For 20 films with (110) faces, we calculated the electron affinity and band gap with r2SCAN, using VASP. The results are collected in the table below. Structural relaxation was carried out separately, with PBEsol, ahead of these calculations.

```
crystal         crystal structure                     film  electron affinity (eV)  band gap (eV)
SiC(110)              zinc blende         10.8 Å, H-capped                    3.12           2.18
AlP(110)              zinc blende                   15.5 Å                    4.47           1.54
CdS(110)              zinc blende                   12.4 Å                    4.26           1.97
Si(110)                      C2/m         13.9 Å, H-capped                    3.59           1.25
CaH2(110)                fluorite                   11.4 Å                    1.95           1.18
YbH2(110)                    Pnma                    4.4 Å                    1.18           3.45
ScAlN2(110)                P4/mmm                    8.6 Å                    1.91           1.82
SiGe(110)             zinc blende          3.9 Å, H-capped                    2.73           2.43
AlSb(110)             zinc blende                   19.6 Å                    4.21           0.84
Al5As2P3(110)                   –  10 Å, As at the surface                    4.64           1.12
LiZn2AgP2(110)                  –   8 Å, Ag at the surface                    3.74           0.77
PtI2(110)                  P2_1/c                   10.3 Å                    4.78           0.69
MgSiN2(110)                     –  10 Å, Mg at the surface                    2.40           3.14
Sc3Al2N5(110)                C2/m                   11.6 Å                    3.88           0.88
Al5B2N7(110)                    –   11 Å, B at the surface                    4.97           1.74
AgGaS2(110)                 I-42d                    4.0 Å                    3.58           2.90
AlAs(110)             zinc blende                   18.1 Å                    4.38           1.25
ScCuSe2(110)                I-42d                    8.0 Å                    5.01           1.02
NaC(110)                 I4_1/acd                   11.8 Å                    1.65           3.50
CaCl2(110)               fluorite                    9.4 Å                    1.41           5.21
```

At the top end of the electron affinity values sits ScCuSe2(110) with 5.01 eV. At the bottom end is YbH2(110) with 1.18 eV. Crystals with a larger band gap tend to have a smaller electron affinity, though not necessarily without exceptions. The trend does not hold for Al5B2N7(110) and LiZn2AgP2(110). Although the band gap of Al5B2N7(110) is larger (1.74 eV versus 0.77 eV), its electron affinity (4.97 eV) is larger than that of LiZn2AgP2(110) (3.74 eV).